# Crystals of space group P4/mmm that contain titanium: product of resistivity and mean free path, formation energy, c-axis phonon-limited resistivity at 300 K and electron mean free path at 300 K

The table below lists product of resistivity and mean free path, formation energy, c-axis phonon-limited resistivity at 300 K and electron mean free path at 300 K for 14 crystals of space group P4/mmm that contain titanium, all calculated with r2SCAN in the unnamed code.

<table>
<tr><th>crystal</th><th>resistivity × mean free path (×10⁻¹⁶ Ω m²)</th><th>formation energy (eV/atom)</th><th>c-axis phonon-limited resistivity at 300 K (μΩ cm)</th><th>electron mean free path at 300 K (nm)</th></tr>
<tr><td>Ti2NiW</td><td>8.889</td><td>-0.191</td><td>33.5</td><td>4.0</td></tr>
<tr><td>Ti2AlMo</td><td>12.495</td><td>-0.371</td><td>40.0</td><td>5.3</td></tr>
<tr><td>Ti2GaMo</td><td>12.283</td><td>-0.426</td><td>36.1</td><td>5.5</td></tr>
<tr><td>MgZr2Ti</td><td>14.666</td><td>-0.004</td><td>67.7</td><td>3.9</td></tr>
<tr><td>TiTaAl2</td><td>10.401</td><td>-0.366</td><td>16.0</td><td>8.2</td></tr>
<tr><td>TiW3</td><td>7.167</td><td>-0.025</td><td>8.2</td><td>10.9</td></tr>
<tr><td>TiTaRu2</td><td>10.831</td><td>-0.611</td><td>35.5</td><td>4.0</td></tr>
<tr><td>TiAl2Ni</td><td>13.395</td><td>-0.585</td><td>13.0</td><td>11.2</td></tr>
<tr><td>Ti2InW</td><td>14.909</td><td>-0.226</td><td>35.9</td><td>5.5</td></tr>
<tr><td>TiTaW2</td><td>4.797</td><td>0.013</td><td>13.3</td><td>4.1</td></tr>
<tr><td>Ti3Ru2W</td><td>9.609</td><td>-0.542</td><td>14.6</td><td>10.3</td></tr>
<tr><td>Ti2AlW</td><td>13.170</td><td>-0.304</td><td>36.2</td><td>5.7</td></tr>
<tr><td>Ti3Zn2W</td><td>14.024</td><td>-0.176</td><td>86.8</td><td>4.0</td></tr>
<tr><td>TiAl3Ni2</td><td>11.541</td><td>-0.611</td><td>16.7</td><td>10.0</td></tr>
</table>

There is a general tendency for a higher c-axis phonon-limited resistivity at 300 K to come with a shorter electron mean free path at 300 K. Not every pair follows it. For Ti2AlW the c-axis phonon-limited resistivity at 300 K is 36.2 μΩ cm and for Ti2NiW it is 33.5 μΩ cm, but the electron mean free path at 300 K of Ti2AlW (5.7 nm) is longer than that of Ti2NiW (4.0 nm). The c-axis phonon-limited resistivity at 300 K runs from 8.2 μΩ cm for TiW3 up to 86.8 μΩ cm for Ti3Zn2W.